### Crystals of two elements and their volume per atom and density

For 8 crystals of two elements I have computed the volume per atom and density with PBEsol+D3(BJ), using GPAW. The results are collected in the table below.

```
crystal,structure,volume per atom (Å³),density (g/cm³)
AlCo3,Cu3Au type,10.71,7.9
Fe3Ge,Cu3Au type,11.35,8.8
CuPd,Cmmm,12.84,11.0
MoP,WC type,13.77,7.7
PbO2,rutile,13.81,9.6
Ti3Al,P-6m2,15.81,4.5
IrSn2,fluorite,20.56,11.6
CaCl2,rutile,26.99,2.3
```

Of the crystals in the table, CaCl2 has the largest volume per atom, 26.99 Å³, and AlCo3 the smallest, 10.71 Å³. I can see no clear relation between volume per atom and density in this table. The density of a crystal is its mean atomic mass divided by its volume per atom. With the mass in u and the volume in Å³, multiplying the quotient by 1.6605 gives the density in g/cm³.